Here are 12 crystals that contain phosphorus, each with its effective hole mass and Debye temperature as calculated using r2SCAN in VASP.

```
crystal      structure  hole mass (mₑ)  elastic Debye temperature (K)
B4P3N            P-43m           0.268                           1201
InP           wurtzite           0.208                            304
GaAlP2             R3m           0.283                            500
OsP2              Pnnm           0.888                            572
Al4SbAsP2        P-42m           0.282                            425
AlP        zinc blende           0.366                            569
In4SbP3          P-43m           0.091                            270
AlInSbP           P3m1           0.211                            295
Be2SiGeP4          I-4           0.286                            638
AlInP2            P3m1           0.336                            390
Al2PN           Pmc2_1           0.449                            696
GaIn2SbP2         P3m1           0.114                            291
```

No crystal in the table has a Debye temperature above that of B4P3N, which comes to 1201 K, and none falls below that of In4SbP3, at 270 K. On the whole, crystals with a higher Debye temperature also have a larger effective hole mass, though the rule is not strict. The comparison of B4P3N with AlP goes against the trend. With 1201 K to 569 K, B4P3N has the higher Debye temperature, but with 0.268 mₑ to 0.366 mₑ, its effective hole mass is the smaller of the two. Another pair that goes against the trend is GaAlP2 and AlInP2. Although GaAlP2 has a higher Debye temperature (500 K, against 390 K for AlInP2), its effective hole mass is smaller: 0.283 mₑ as opposed to 0.336 mₑ. Among the 5 crystals that contain indium, the mean Debye temperature comes to 310 K, whereas the other crystals average 657 K. With a Debye temperature of 572 K, OsP2 nearly matches AlP at 569 K, yet the two part company on effective hole mass, with 0.888 mₑ and 0.366 mₑ.